# Calculated Grüneisen parameter, Debye temperature and entropy at 298 K for crystals of two elements

The following table gives the Grüneisen parameter, Debye temperature and entropy at 298 K of 14 crystals of two elements. The values are results of PBE calculations carried out in VASP 6.6.1.

```
crystal	structure	Grüneisen parameter at 300 K	elastic Debye temperature (K)	entropy at 298 K (J/(K·mol of atoms))
ZrB2	P6/mmm	1.36	929	12
CaB6	Pm-3m	1.17	901	12
AlCo	CsCl type	1.70	615	22
NbW	CsCl type	1.73	316	32
AlNi	CsCl type	1.97	507	27
HfB2	P6/mmm	1.40	709	14
TiB2	P6/mmm	1.31	1205	9
BAs	zinc blende	0.83	672	16
ZnSe	zinc blende	0.89	267	37
LiCl	rock salt	2.13	405	31
VB2	P6/mmm	1.50	1134	11
CaTe	rock salt	1.52	244	41
GaAs	zinc blende	0.82	325	34
Si7C	P-43m	0.48	692	18
```

The highest entropy at 298 K belongs to CaTe (41 J/(K·mol of atoms)) and the lowest to TiB2 (9 J/(K·mol of atoms)). On the whole, the entropy at 298 K is lower where the Debye temperature is higher. GaAs and NbW do not fit the pattern. With 325 K, GaAs has a higher Debye temperature than NbW with 316 K, yet the entropy at 298 K of GaAs (34 J/(K·mol of atoms)) is higher than that of NbW (32 J/(K·mol of atoms)). A mean entropy at 298 K of 12 J/(K·mol of atoms) is found for the 6 crystals that contain boron, and of 30 J/(K·mol of atoms) for the rest. Each step down the group gives a higher value of entropy at 298 K: TiB2 9 J/(K·mol of atoms), ZrB2 12 J/(K·mol of atoms), HfB2 14 J/(K·mol of atoms).